Crystals of two elements: Debye temperature and isotopically pure lattice thermal conductivity at 300 K

For 6 crystals of two elements, the table gives the Debye temperature and isotopically pure lattice thermal conductivity at 300 K as calculated with PBEsol in VASP.

```
crystal          elastic Debye temperature (K)  lattice thermal conductivity at 300 K, single isotopes (W/(m K))
Si3N4 (I-43d)                           1012.3                                                               195
Al2S3 (R-3c)                             564.1                                                                11
HfO2 (I4_1/amd)                          341.0                                                                16
GeTe (R3m)                               252.8                                                                 4
MgTe2 (Pa-3)                             225.3                                                                 3
SnS2 (I-42d)                             153.4                                                                 1
```

The highest Debye temperature belongs to Si3N4, with 1012.3 K. At the other end, the Debye temperature of SnS2 is lowest, with 153.4 K. The data show a broad trend in which the isotopically pure lattice thermal conductivity at 300 K is higher where the Debye temperature is higher. Compared with HfO2, Al2S3 has a higher Debye temperature (564.1 K against 341.0 K) but a lower isotopically pure lattice thermal conductivity at 300 K (11 W/(m K) against 16 W/(m K)), contrary to the trend.